# Crystals that contain titanium: effective electron mass, minimum optical phonon frequency and volume per atom

For 8 crystals that contain titanium the table gives effective electron mass, minimum optical phonon frequency and volume per atom. The numbers were calculated with WC, run in SIESTA.

| crystal | structure | electron mass (mₑ) | min. optical phonon at Γ (cm⁻¹) | volume per atom (Å³) |
|---|---|---|---|---|
| TiSiO4 | Cmmm | 0.80 | 118.22 | 9.169 |
| HfTiPb2O6 | Amm2 | 0.47 | 44.45 | 13.351 |
| SrTiO3 | cubic perovskite | 0.53 | 34.19 | 11.855 |
| Sr3ZrTi2O9 | P-3m1 | 0.56 | 32.10 | 12.571 |
| Ba2TiPbO6 | Fm-3m | 0.36 | -55.80 | 14.150 |
| CaTiO3 | cubic perovskite | 0.52 | -110.77 | 11.362 |
| Sr2TiPbO6 | Fm-3m | 0.37 | -181.44 | 13.480 |
| Ca2TiPbO6 | Fm-3m | 0.37 | -245.58 | 13.099 |

A higher minimum optical phonon frequency usually comes with a larger effective electron mass here, with some exceptions. Compare HfTiPb2O6 and Sr3ZrTi2O9. The minimum optical phonon frequency of HfTiPb2O6 is higher (44.45 cm⁻¹ against 32.10 cm⁻¹), but its effective electron mass is smaller (0.47 mₑ against 0.56 mₑ).

For the 4 crystals that contain lead, the mean minimum optical phonon frequency comes to -109.59 cm⁻¹. The others average 18.44 cm⁻¹. Looking at minimum optical phonon frequency, the range runs from -245.58 cm⁻¹ for Ca2TiPbO6 up to 118.22 cm⁻¹ for TiSiO4. Here only one element changes, down a group, and the minimum optical phonon frequency rises every time: Ca2TiPbO6 -245.58 cm⁻¹, Sr2TiPbO6 -181.44 cm⁻¹, Ba2TiPbO6 -55.80 cm⁻¹.

In this table, a negative phonon frequency stands for an imaginary one. An imaginary frequency means the structure is not stable in this form.